### Table of elastic constant C33 and minimum optical phonon frequency for crystals that contain cobalt

This page collects elastic constant C33 and minimum optical phonon frequency for 19 crystals that contain cobalt. All values come from PET-OMat-S calculations in UPET.

```
crystal      structure  C33 (GPa)  min. optical phonon at Γ (cm⁻¹)
Mn3FeCo12       P4/mmm      251.5                            110.3
Co2Cu2SbAs        P4mm      227.6                             99.1
CoNi3Pt4          P4mm      264.3                             83.9
LuMnCoO4           R3m      218.6                             89.6
Al5Co4Pt        P4/mmm      230.2                             59.4
Al4CoRh2Ru        P4mm      330.5                             96.0
Co2Ni3Si10        R-3m      229.9                             58.9
Ti3NbCo8         P-4m2      292.4                             35.5
Ti2CoCu           P4mm      174.2                            166.6
Al3CoNiRu         P4mm      294.7                            134.5
Co5CuPt2          P3m1      315.4                             43.2
Co6Ag            P-3m1      283.6                             25.9
Al5Co             R-3c      141.0                            −32.0
TmCo3Ag2        P6/mmm      225.8                            −45.4
ZrTaCoSi2        I-4m2      300.8                             95.6
Fe5Co6CuPt2       P4mm      208.8                             47.3
CoCuSi4           R-3m      179.3                             89.8
LaCoPdSi2        I-4m2      168.0                            125.5
CoNiPt            I4mm      249.9                            130.6
```

The minimum optical phonon frequency does not follow the elastic constant C33 in any clear way here. Co2Ni3Si10 and TmCo3Ag2 show that a similar elastic constant C33 (229.9 GPa and 225.8 GPa) can go with clearly different minimum optical phonon frequencies (58.9 cm⁻¹ and −45.4 cm⁻¹). Of all crystals in the table, Ti2CoCu has the highest minimum optical phonon frequency (166.6 cm⁻¹) and TmCo3Ag2 the lowest (−45.4 cm⁻¹). A negative value in this table stands for an imaginary phonon frequency, which means the structure is not stable in this form.